Computed outward shift of the neighbours, defect formation energy, density of states near the Fermi level and maximum shift of a host atom across point defects in crystals that contain oxygen

The table below lists outward shift of the neighbours, defect formation energy, density of states near the Fermi level and maximum shift of a host atom for 6 point defects in crystals that contain oxygen, all calculated at the r2SCAN level with VASP 6.6.1.

```
crystal,crystal structure,defect,mean outward shift of neighbours (Å),defect formation energy (eV),DOS within 0.4 eV of the Fermi level (states/eV per atom),max. shift of a host atom (Å)
RhO2,P4_2/mnm,"Rh vacancy, cell of 23 atoms",0.08,3.103,0.66,0.1
Sr2TiTaO6,P4/mmm,"O vacancy (next to 1 Ta and 1 Ti), cell of 29 atoms",-0.05,6.806,0.26,0.1
HfTiCO,R3m,"Hf vacancy, cell of 27 atoms",0.11,2.339,0.31,0.2
Ba2IrO4,I4/mmm,"Ir vacancy, cell of 34 atoms",0.23,1.371,0.57,0.4
IrWO6,P4/mmm,"O vacancy (next to 2 Ir), cell of 31 atoms",0.18,2.570,0.42,0.2
Mg2ZnHgO4,P4/mmm,"Zn-on-Mg antisite, cell of 32 atoms",0.02,2.816,0.07,0.2
```

For defect formation energy, the range runs from 1.371 eV for the Ir vacancy in Ba2IrO4 up to 6.806 eV for the O vacancy in Sr2TiTaO6. As a rule, a larger maximum shift of a host atom goes along with a lower defect formation energy in this table. Here the defects carry no charge, and the energies assume exchange of atoms with the pure elements.